### Point defects in crystals that contain sulfur: maximum atomic spin moment and maximum gap near the Fermi level

The table below lists the maximum atomic spin moment and maximum gap near the Fermi level of 6 point defects in crystals that contain sulfur, all calculated with PBE+D3(BJ) in CP2K.

```
crystal,crystal structure,defect,max. spin moment of an atom (μB),max. gap near the Fermi level (eV)
SiSeS,Pban,"As-doped, cell of 48 atoms",0.744,0.845
GaSBr,Pmmn,"Se-doped, cell of 24 atoms",0.782,0.825
Ga3InSe3S,P3m1,"Se-on-In antisite, cell of 32 atoms",0.533,0.664
NaS,Cmcm,"25% Ca, +1.5% biaxial strain in the (11-20) plane",0.441,0.554
ZnCdP2S6,C2,"P vacancy, cell of 29 atoms",0.602,0.512
InS,C2/m,"S-on-In antisite, +1% biaxial strain in the (001) plane, cell of 36 atoms",0.332,0.459
```

If we order the crystals by maximum atomic spin moment, the maximum gap near the Fermi level mostly increases along the list as well. Not every pair follows this. Although Se-doped GaSBr has a larger maximum atomic spin moment than As-doped SiSeS (0.782 μB against 0.744 μB), its maximum gap near the Fermi level is smaller (0.825 eV against 0.845 eV). The maximum gap near the Fermi level ranges from 0.459 eV for the S-on-In antisite in InS up to 0.845 eV for As-doped SiSeS.